In UPET, with PET-OMat-S+D3(BJ), the minimum optical phonon frequency and maximum zone-centre phonon frequency without LO shift were calculated for 14 crystals that contain magnesium, and the table reports the results.

| crystal | structure | min. optical phonon at Γ (cm⁻¹) | max. phonon at Γ, no LO shift (cm⁻¹) |
|---|---|---|---|
| LaMgTlMoO6 | F-43m | −172 | 790 |
| Mg3HgSe4 | Pm | 24 | 305 |
| Mg3HgSeS3 | P3m1 | 29 | 376 |
| Mg3HgSe4 | P-43m | 33 | 301 |
| Mg2PI | R-3m | 37 | 312 |
| Mg5TeSe4 | I-4m2 | 39 | 326 |
| MgHgBr2Cl2 | Cm | 49 | 272 |
| CsMgSb | P4/nmm | 54 | 254 |
| MgZnSe2 | R-3m | 63 | 269 |
| MgVO3 | Cmcm | 77 | 966 |
| SrMgSe2 | R-3m | 119 | 259 |
| MgSnN2 | P3m1 | 127 | 646 |
| MgZnO2 | P3m1 | 130 | 536 |
| MgSnN2 | R-3m | 199 | 595 |

The highest maximum zone-centre phonon frequency without LO shift in the table belongs to MgVO3 (966 cm⁻¹), the lowest to CsMgSb (254 cm⁻¹). For these crystals, knowing the minimum optical phonon frequency says little about the maximum zone-centre phonon frequency without LO shift. The 3 crystals that contain oxygen have a mean maximum zone-centre phonon frequency without LO shift of 764 cm⁻¹, the others one of 356 cm⁻¹. Negative entries in the phonon table stand for imaginary frequencies. Where one appears, the structure is not stable in the form considered.